**Worked example with crystals of space group R3m that contain arsenic and their elastic constant C33 and elastic constant C12**

In this example we computed the elastic constant C33 and elastic constant C12 of 19 crystals of space group R3m that contain arsenic. Every calculation used MACE-MPA-0 and was run in MACE.

```
crystal,C33 (GPa),C12 (GPa)
B5As2P2N,370.78,231
B4As2PN,370.77,279
B5As2P3,344.25,106
Al5As2P2N,190.71,84
Al2Ga3As2N3,190.18,56
Al7As3P4,166.00,64
Y2Pt2SbAs,163.37,83
Ga5As2P2N,151.23,65
Al2Ga3As4N,144.74,70
Al2Ga5As5P2,141.75,52
Al4In3As3P4,137.77,55
ZnAlAsSe,136.59,50
Cu2SiGeAs2S2,127.79,51
In5As2P2N,119.46,49
Al2GaIn2As5,116.17,44
Ga5SbAs4,114.11,36
AlIn4As5,99.51,40
InBiSbAs,53.02,30
Sb7As,39.45,25
```

The highest elastic constant C12 in the table belonged to B4As2PN, with 279 GPa, and the lowest to Sb7As, with 25 GPa. As a rule, a higher elastic constant C33 went along with a higher elastic constant C12 in this table. The rule was a tendency, and it had exceptions. Not all crystals followed this. Compared with Al2Ga3As4N, Al2Ga3As2N3 had a higher elastic constant C33, 190.18 GPa against 144.74 GPa, and still a lower elastic constant C12, 56 GPa against 70 GPa. Among the crystals, 3 contain boron. Their mean elastic constant C12 was 205 GPa, while the others had a mean elastic constant C12 of 53 GPa.